Calculated band gap, effective hole mass and effective electron mass of crystals of four elements

Below are band gap, effective hole mass and effective electron mass of 12 crystals of four elements, all computed with PBEsol+U in VASP. Structures were relaxed beforehand with PBE.

```
crystal,structure,band gap (eV),hole mass (mₑ),electron mass (mₑ)
Gd2AlGaO6,R-3,4.521,1.041,0.5
Lu2AlGaO6,R3,4.046,2.323,0.4
LaGa2BiO6,R32,2.311,1.498,0.4
LaSc2BiO6,R32,1.828,3.836,0.5
BaTi2SnO6,P4mm,1.794,0.702,1.0
ZrHfGe2O8,Pm,1.738,1.784,0.4
MgZn4CdO6,Cm,0.923,0.660,0.2
Mg2Zn3Te3Se2,R3m,0.728,0.302,0.1
BaSn2PbO6,Amm2,0.631,1.530,0.2
Ca2Zn3Te3Se2,R3m,0.617,0.455,0.1
MgZn2Cd3O6,Cm,0.422,0.349,0.1
Zn3Cd4Te6Se,R3m,0.418,0.190,0.1
```

The band gap is largest for Gd2AlGaO6, at 4.521 eV, and smallest for Zn3Cd4Te6Se, at 0.418 eV. A larger effective electron mass tends to go with a larger band gap. BaTi2SnO6 and Lu2AlGaO6 break the pattern. The effective electron mass of BaTi2SnO6 is larger (1.0 mₑ against 0.4 mₑ), but its band gap is smaller (1.794 eV against 4.046 eV). Mean band gap: 3.626 eV for the 3 crystals that contain gallium, 1.011 eV for the rest.